### Crystals of the WC type: computed lattice parameter c, product of resistivity and mean free path and basal-plane Drude plasma energy

For 14 crystals of the WC type, the lattice parameter c, product of resistivity and mean free path and basal-plane Drude plasma energy given here come from PBEsol calculations run in GPAW 26.7.0.

| crystal | c (Å) | resistivity × mean free path (×10⁻¹⁶ Ω m²) | basal-plane Drude plasma energy (eV) |
|---|---|---|---|
| WSi | 3.5156 | 17.930 | 3.5 |
| CrC | 2.6055 | 12.761 | 3.6 |
| ZrTi | 4.8565 | 14.038 | 3.8 |
| HfTi | 4.7762 | 13.014 | 3.9 |
| TaC | 2.8628 | 6.861 | 6.0 |
| AlAg | 4.3777 | 12.624 | 6.7 |
| NiPt | 4.1885 | 5.535 | 6.8 |
| RuMo | 4.3984 | 5.863 | 7.6 |
| AgPt | 4.7489 | 8.442 | 7.7 |
| CuPt | 4.3049 | 7.986 | 7.7 |
| CuRu | 4.3044 | 4.587 | 7.9 |
| LiPt | 4.2329 | 9.637 | 8.1 |
| RuOs | 4.2770 | 5.068 | 8.2 |
| IrRu | 4.3168 | 4.968 | 8.2 |

The product of resistivity and mean free path ranges from 4.587 ×10⁻¹⁶ Ω m² for CuRu to 17.930 ×10⁻¹⁶ Ω m² for WSi. In general, the product of resistivity and mean free path is smaller where the basal-plane Drude plasma energy is higher. The tendency does not hold for LiPt and NiPt. With a higher basal-plane Drude plasma energy (8.1 eV against 6.8 eV), LiPt still has a larger product of resistivity and mean free path (9.637 ×10⁻¹⁶ Ω m² against 5.535 ×10⁻¹⁶ Ω m²). With basal-plane Drude plasma energies of 6.7 eV and 6.8 eV, AlAg and NiPt are almost alike in basal-plane Drude plasma energy, yet their products of resistivity and mean free path differ clearly: 12.624 ×10⁻¹⁶ Ω m² against 5.535 ×10⁻¹⁶ Ω m².